Drude plasma energy, lattice parameter a and density of crystals of space group Pm-3m

For 6 crystals of space group Pm-3m, the Drude plasma energy, lattice parameter a and density were obtained from r2SCAN+rVV10 calculations carried out with the unnamed code, and the results are collected in the following table.

| crystal | Drude plasma energy (eV) | a (Å) | density (g/cm³) |
|---|---|---|---|
| Sc3CuO | 1.92 | 4.310 | 4.45 |
| Sc3AlO | 3.75 | 4.361 | 3.56 |
| MgSc3O | 2.86 | 4.468 | 3.26 |
| Sc3ZnO | 3.05 | 4.333 | 4.41 |
| Sc3GaO | 3.67 | 4.325 | 4.53 |
| Sc3InO | 3.46 | 4.420 | 5.11 |

Knowing the lattice parameter a of a crystal in the table gives little indication of its Drude plasma energy. Along the series Sc3AlO 3.75 eV, Sc3GaO 3.67 eV, Sc3InO 3.46 eV, which differ only in one element from the same group, the Drude plasma energy becomes smaller at each step.